### Computed values of net spin moment per atom, effective hole mass and mean nearest-neighbour distance for crystals of space group R3

VASP calculations with PBEsol provided the net spin moment per atom, effective hole mass and mean nearest-neighbour distance of the 6 crystals of space group R3 in the table.

```
crystal     net moment per atom (μB)  hole mass (mₑ)  mean nearest-neighbour distance (Å)
InNi2PO6                        0.00            2.91                                 1.82
TiMnNi2O6                       0.10            1.43                                 1.89
MnIn2CdCl6                      0.50            1.46                                 2.61
LaFeSb2O6                       0.50            2.91                                 2.05
Cr2AlSbSe6                      0.60            1.53                                 2.54
Ni3WO6                          0.20            1.98                                 1.93
```

Cr2AlSbSe6 has the largest net spin moment per atom in the table, 0.60 μB. The smallest value, 0.00 μB, belongs to InNi2PO6. The table shows a tendency for the net spin moment per atom to rise with the mean nearest-neighbour distance. Contrary to this tendency, the net spin moment per atom of MnIn2CdCl6 (0.50 μB) is smaller than that of Cr2AlSbSe6 (0.60 μB), even though the mean nearest-neighbour distance of MnIn2CdCl6 (2.61 Å) is larger than that of Cr2AlSbSe6 (2.54 Å). The 3 crystals that contain nickel have a mean net spin moment per atom of 0.10 μB, the others a mean of 0.53 μB.